## Computed density and formation energy of crystals that contain tellurium

Using UPET 0.3.1 with PET-OMAD-S, I obtained density and formation energy for 14 crystals that contain tellurium. These are listed in the table.

```json
[
  {"crystal": "Ru2TeC", "structure": "Pmn2_1", "density (g/cm³)": 9.4, "formation energy (eV/atom)": 0.3079},
  {"crystal": "NbBiTe2", "structure": "P-3m1", "density (g/cm³)": 8.7, "formation energy (eV/atom)": -0.1938},
  {"crystal": "Mg3CdTe2Se2", "structure": "Pm", "density (g/cm³)": 4.1, "formation energy (eV/atom)": -0.8510},
  {"crystal": "CdCu2GeTe4", "structure": "I-42m", "density (g/cm³)": 6.1, "formation energy (eV/atom)": -0.1215},
  {"crystal": "Zn2Cd2TeSeS2", "structure": "Fmm2", "density (g/cm³)": 5.3, "formation energy (eV/atom)": -0.5775},
  {"crystal": "MgSn2PbTe4", "structure": "Imma", "density (g/cm³)": 6.7, "formation energy (eV/atom)": -0.4207},
  {"crystal": "MgZnCd4Te4Se2", "structure": "P3m1", "density (g/cm³)": 5.4, "formation energy (eV/atom)": -0.5321},
  {"crystal": "Ga4Te3Se3", "structure": "C2", "density (g/cm³)": 5.4, "formation energy (eV/atom)": -0.3718},
  {"crystal": "Cd2HgTe3", "structure": "Cmc2_1", "density (g/cm³)": 6.5, "formation energy (eV/atom)": -0.2941},
  {"crystal": "HgPbTeSe", "structure": "P3m1", "density (g/cm³)": 7.1, "formation energy (eV/atom)": -0.1476},
  {"crystal": "Sc2GeTe2Se2", "structure": "Imm2", "density (g/cm³)": 5.4, "formation energy (eV/atom)": -0.9891},
  {"crystal": "Te5Se3", "structure": "I4/mmm", "density (g/cm³)": 6.6, "formation energy (eV/atom)": 0.0275},
  {"crystal": "Cd4TeS3", "structure": "Cm", "density (g/cm³)": 5.2, "formation energy (eV/atom)": -0.5374},
  {"crystal": "CdSnTeSe", "structure": "P4/mmm", "density (g/cm³)": 6.8, "formation energy (eV/atom)": -0.3272}
]
```

Crystals with a higher formation energy mostly have a higher density as well. An exception is CdCu2GeTe4: its formation energy (−0.1215 eV/atom) is higher than that of CdSnTeSe (−0.3272 eV/atom), yet its density (6.1 g/cm³) is lower than that of CdSnTeSe (6.8 g/cm³). Another exception concerns Te5Se3 and NbBiTe2: Te5Se3 has the higher formation energy (0.0275 eV/atom against −0.1938 eV/atom), yet its density is lower than that of NbBiTe2 (6.6 g/cm³ against 8.7 g/cm³).